# Results for crystals of space group P-42m: effective electron mass and band gap

With r2SCAN in VASP 6.6.1, the effective electron mass and band gap were calculated for 9 crystals of space group P-42m, and the table collects the results.

```
crystal      electron mass (mₑ)  band gap (eV)
Ba3CaZr4O12               0.700          3.948
Na2HgI4                   0.479          2.314
AlGa2InSb4                0.038          0.450
ZrHf3O8                   0.921          4.980
Ga3InTl4Se8               0.378          0.896
Ga4SbAs2P                 0.055          0.511
CaBe6CdS8                 0.558          3.413
HfTi3O8                   2.271          2.884
ZrHf3Se8                  0.500          0.702
```

The band gap of ZrHf3O8, 4.980 eV, is the largest in the table, and that of AlGa2InSb4, 0.450 eV, is the smallest. On the whole, the effective electron mass rises with the band gap, though not in every case. An exception is Ba3CaZr4O12: its band gap is larger than that of HfTi3O8 (3.948 eV against 2.884 eV), yet its effective electron mass is smaller (0.700 mₑ against 2.271 mₑ).